The table lists 8 crystals of space group P4/mmm with their volume per atom and density. I calculated all values with PBEsol in GPAW.

```
crystal,volume per atom (Å³),density (g/cm³)
TiCdCo6C2,10.509,8.50
TaCo6Mo,11.390,11.49
Ti2CoPt,14.044,10.34
NbRu,15.433,10.44
SrPbO2,17.079,7.94
Mg3Ag2P2S,17.640,4.50
MgPbF6,17.870,4.01
YBiSe2,25.898,7.31
```

On the whole, a larger volume per atom mostly comes with a lower density here. Compare NbRu with TiCdCo6C2: NbRu has the larger volume per atom (15.433 Å³ versus 10.509 Å³), but a density (10.44 g/cm³) that is higher than that of TiCdCo6C2 (8.50 g/cm³). Density follows from mean atomic mass divided by volume per atom. For NbRu the mass, 96.99 u, exceeds that of TiCdCo6C2, 53.79 u, by more than its volume per atom exceeds that of TiCdCo6C2, so NbRu ends up the denser crystal. The volume per atom is largest for YBiSe2 and smallest for TiCdCo6C2, at 25.898 Å³ and 10.509 Å³ respectively.